For 10 crystals of the NiAs type, the density and volume per atom were calculated with LDA, using VASP, and are collected in the table below. The mean atomic mass in the table is fixed by the formula of each crystal, so no calculation is needed for it.

```
crystal  mean atomic mass (u)  density (g/cm³)  volume per atom (Å³)
LiH                      3.97             0.87                   7.5
NaH                     12.00             1.53                  13.0
KCl                     37.27             2.19                  28.2
CaSe                    59.52             3.99                  24.8
AlN                     20.49             4.12                   8.2
TiH                     24.44             4.65                   8.7
CuF                     41.27             6.37                  10.8
AuSn                   157.84            11.90                  22.0
PdBi                   157.70            12.11                  21.6
HfN                     96.25            14.39                  11.1
```

As a tendency, a higher mean atomic mass goes with a higher density. A few crystals may depart from it. Not every pair follows the tendency. KCl has the higher mean atomic mass (37.27 u, compared with 20.49 u for AlN), yet its density is lower (2.19 g/cm³, compared with 4.12 g/cm³). The atoms of KCl weigh more on average than those of AlN, yet KCl is less dense. The reason is the volume per atom, which is 28.2 Å³ for KCl and 8.2 Å³ for AlN.